## Calculated band gap and volume per atom for crystals that contain aluminium

The table below lists the band gap and volume per atom of 9 crystals that contain aluminium. All values were calculated with r2SCAN+rVV10 in the unnamed plane-wave code.

<table>
<tr><th>crystal</th><th>structure</th><th>band gap (eV)</th><th>volume per atom (Å³)</th></tr>
<tr><td>Al11InO17</td><td>P6_3/mmc</td><td>4.0</td><td>10.6</td></tr>
<tr><td>Y2ScAl3N6</td><td>C2/m</td><td>1.1</td><td>10.9</td></tr>
<tr><td>AlB5As2N4</td><td>P3m1</td><td>0.0</td><td>11.0</td></tr>
<tr><td>AlGaBN3</td><td>P3m1</td><td>3.4</td><td>9.2</td></tr>
<tr><td>NbAlO4</td><td>Cmc2_1</td><td>3.4</td><td>11.8</td></tr>
<tr><td>Al8NiAg7</td><td>Pm-3m</td><td>0.0</td><td>15.5</td></tr>
<tr><td>MgAlGaO4</td><td>Imma</td><td>4.8</td><td>9.8</td></tr>
<tr><td>AlOs2Mo</td><td>Heusler</td><td>0.0</td><td>14.2</td></tr>
<tr><td>YAl3O6</td><td>R3</td><td>5.9</td><td>9.5</td></tr>
</table>

The band gap and the volume per atom tend to move in opposite directions, so a larger band gap usually comes with a smaller volume per atom. MgAlGaO4 and AlGaBN3 go against this tendency. MgAlGaO4 has the larger band gap of the two (4.8 eV against 3.4 eV), but its volume per atom (9.8 Å³) is larger than that of AlGaBN3 (9.2 Å³).

The calculations describe the crystals as they would be, but they do not show whether all of them can be made. Some exist only on paper.